Below are 7 crystals that contain nickel. Their formation energy, density, net spin moment per atom and mean nearest-neighbour distance come from PBEsol calculations run in VASP 6.6.1.

| crystal | structure | formation energy (eV/atom) | density (g/cm³) | net moment per atom (μB) | mean nearest-neighbour distance (Å) |
|---|---|---|---|---|---|
| Ni2Pt | P-3m1 | 0.0122 | 14.08 | 0.558 | 2.485 |
| Ni7Pt | C2/m | -0.0255 | 11.38 | 0.592 | 2.466 |
| NiPt2 | fluorite | 0.2756 | 16.29 | 0.537 | 2.458 |
| Co6NiRh | Pmm2 | 0.0247 | 9.85 | 1.367 | 2.438 |
| Co4Ni3 | I4/mmm | 0.0009 | 9.42 | 1.191 | 2.438 |
| TaAl3Co6Ni2 | Pmm2 | -0.2767 | 8.76 | 0.366 | 2.436 |
| Ba3Ta2NiO9 | P-3m1 | -2.8407 | 8.14 | 0.133 | 2.153 |

As a tendency, the crystals with the higher formation energies are also those with the higher densities, with some exceptions. This does not hold for Co6NiRh against Ni2Pt. With 0.0247 eV/atom its formation energy is higher than the 0.0122 eV/atom of Ni2Pt, but its density is lower: 9.85 g/cm³ compared with 14.08 g/cm³. No crystal here has a formation energy above that of NiPt2, which is 0.2756 eV/atom, and none has one below that of Ba3Ta2NiO9, which is -2.8407 eV/atom.